Results for films with (110) faces: minimum direct gap and electron affinity

Scope: 12 films with (110) faces. Quantities: minimum direct gap and electron affinity. Method: rSCAN, run in VASP 6.6.1. The crystal structures were relaxed beforehand with a different method, PBE.

\begin{tabular}{lrrrr}
\hline
crystal & crystal structure & film & minimum direct gap (eV) & electron affinity (eV) \\
\hline
AlAs(110) & – & 10 Å, As at the surface & 1.587 & 4.55 \\
PbSe(110) & rock salt & 8.8 Å & 1.455 & 3.55 \\
CsI(110) & CsCl type & 16.5 Å & 3.944 & 1.29 \\
AlSb(110) & zinc blende & 19.8 Å & 1.536 & 4.20 \\
Al5Sb2As3(110) & – & 10 Å, Sb at the surface & 1.329 & 4.49 \\
SiGe(110) & zinc blende & 21.8 Å, H-capped & 1.061 & 3.62 \\
LiBO2(110) & I-42d & 4.5 Å & 6.131 & 0.76 \\
PbS(110) & rock salt & 12.7 Å & 1.448 & 3.40 \\
C(110) & diamond & 12.6 Å, H-capped & 2.441 & 0.68 \\
CdS(110) & zinc blende & 6.3 Å & 2.094 & 4.12 \\
BeSiN2(110) & I-42d & 5.8 Å & 3.506 & 3.14 \\
Ba2Te3(110) & I4\_1md & 4.7 Å & 1.623 & 2.96 \\
\hline
\end{tabular}

Of all entries, LiBO2(110) has the largest minimum direct gap (6.131 eV). The smallest belongs to SiGe(110) (1.061 eV). Crystals with a larger electron affinity mostly have a smaller minimum direct gap. The tendency does not hold for AlAs(110) and SiGe(110). Although AlAs(110) has the larger electron affinity, 4.55 eV against 3.62 eV, its minimum direct gap of 1.587 eV is larger than the 1.061 eV of SiGe(110). The comparison of CdS(110) with PbS(110) gives another exception. The values of electron affinity are 4.12 eV for CdS(110) and 3.40 eV for PbS(110), and those of minimum direct gap are 2.094 eV and 1.448 eV. The electron affinity of CdS(110) is thus larger, while its minimum direct gap is larger.